The following table contains minimum direct gap, effective electron mass, effective hole mass and density for 7 crystals of three elements. The values were calculated with GPAW 26.7.0 at the r2SCAN+D3(BJ) level.

```
crystal   structure  minimum direct gap (eV)  electron mass (mₑ)  hole mass (mₑ)  density (g/cm³)
SnSeS        P6_3mc                     1.38               0.352            0.76             5.21
Ga2HgSe4        I-4                     1.48               0.142            0.29             6.06
Sn2SeS3        P3m1                     1.49               0.374            0.52             4.82
Hf2SnS6        C2/m                     1.71               0.599            0.93             5.43
Al2TeSe      P6_3mc                     1.85               0.439            0.43             3.86
GeSiC2        P-6m2                     1.93               0.453            0.54             3.45
GaTeCl         Pnnm                     2.74               0.475            0.37             4.52
```

The density ranges from 3.45 g/cm³ for GeSiC2 to 6.06 g/cm³ for Ga2HgSe4. Where the density is higher, the minimum direct gap is, as a rule, smaller. This tendency is not followed by Ga2HgSe4 and SnSeS. Although Ga2HgSe4 has the higher density (6.06 g/cm³ against 5.21 g/cm³), its minimum direct gap is larger (1.48 eV against 1.38 eV).